## The maximum gap near the Fermi level and maximum atomic spin moment of point defects in crystals that contain nitrogen

The following table gives the calculated maximum gap near the Fermi level and maximum atomic spin moment of 6 point defects in crystals that contain nitrogen. The calculations were carried out with LDA in SIESTA. The crystal structures had been relaxed beforehand with PBE.

| crystal | crystal structure | defect | max. gap near the Fermi level (eV) | max. spin moment of an atom (μB) |
|---|---|---|---|---|
| NiN2O6 | Pa-3 | Si-doped, cell of 36 atoms | 0.46 | 1.52 |
| Ge3N4 | P31c | Ge vacancy (site 2 of 2), cell of 27 atoms | 1.29 | 0.80 |
| Si3N4 | P31c | V-doped, cell of 28 atoms | 1.60 | 0.92 |
| Si3Ge3N8 | Pm | Si vacancy (site 1 of 3), cell of 27 atoms | 2.38 | 0.42 |
| Si2GeN4 | Cc | Ge vacancy, cell of 27 atoms | 2.59 | 0.59 |
| Li16Nb2N8O | R-3 | F interstitial, cell of 28 atoms | 3.31 | 0.13 |

A tendency is seen for the maximum atomic spin moment to decrease as the maximum gap near the Fermi level increases: crystals with a larger maximum gap near the Fermi level mostly show a smaller maximum atomic spin moment. The tendency does not hold for V-doped Si3N4 and the Ge vacancy in Ge3N4. Here V-doped Si3N4 has the larger maximum gap near the Fermi level (1.60 eV, against 1.29 eV for the Ge vacancy in Ge3N4), but its maximum atomic spin moment, 0.92 μB, is larger than the 0.80 μB found for the Ge vacancy in Ge3N4. The maximum gap near the Fermi level ranges from 0.46 eV for Si-doped NiN2O6 to 3.31 eV for the F interstitial in Li16Nb2N8O.